# Calculated maximum atomic spin moment and density of states near the Fermi level for point defects in crystals that contain nickel

The table below lists the maximum atomic spin moment and density of states near the Fermi level of 13 point defects in crystals that contain nickel, all calculated with PBEsol in VASP.

| crystal | crystal structure | defect | max. spin moment of an atom (μB) | DOS within 0.4 eV of the Fermi level (states/eV per atom) |
|---|---|---|---|---|
| Ni2Pt | Immm | Pt-on-Ni antisite, cell of 27 atoms | 0.7 | 1.42 |
| MnFeNi | P3m1 | 11.1% Co | 0.5 | 1.41 |
| FeCo4Ni | P3m1 | 6.25% Ga, +1% biaxial strain in the (0001) plane | 2.4 | 1.11 |
| Fe2CoNi | Pmm2 | Al-doped, cell of 24 atoms | 2.4 | 1.10 |
| CoNi | P4/mmm | 25% Fe | 2.5 | 1.10 |
| NiRuMo6 | Pm-3 | Mn-doped, cell of 32 atoms | 1.7 | 1.08 |
| FeNi3 | Cu3Au type | 25% Mo | 3.0 | 1.00 |
| Fe5Co2Ni3 | P4/mmm | 10% Zn | 2.6 | 0.99 |
| FeNi | Fmmm | 12.5% Cu | 2.6 | 0.93 |
| NiCu | R-3m | B interstitial, cell of 33 atoms | 0.1 | 0.79 |
| Al2CoNi | Cmmm | Zn-doped, +0.5% biaxial strain in the (001) plane, cell of 32 atoms | 0.1 | 0.54 |
| AlNi | CsCl type | 6.25% Cr | 1.0 | 0.52 |
| Mn2NiPdSb2 | R3m | 12.5% V, +2% biaxial strain in the (0001) plane | 3.8 | 0.35 |

Knowing the maximum atomic spin moment of a crystal here tells you little about its density of states near the Fermi level. The density of states near the Fermi level ranges from 0.35 states/eV per atom for Mn2NiPdSb2 with 12.5% V up to 1.42 states/eV per atom for the Pt-on-Ni antisite in Ni2Pt.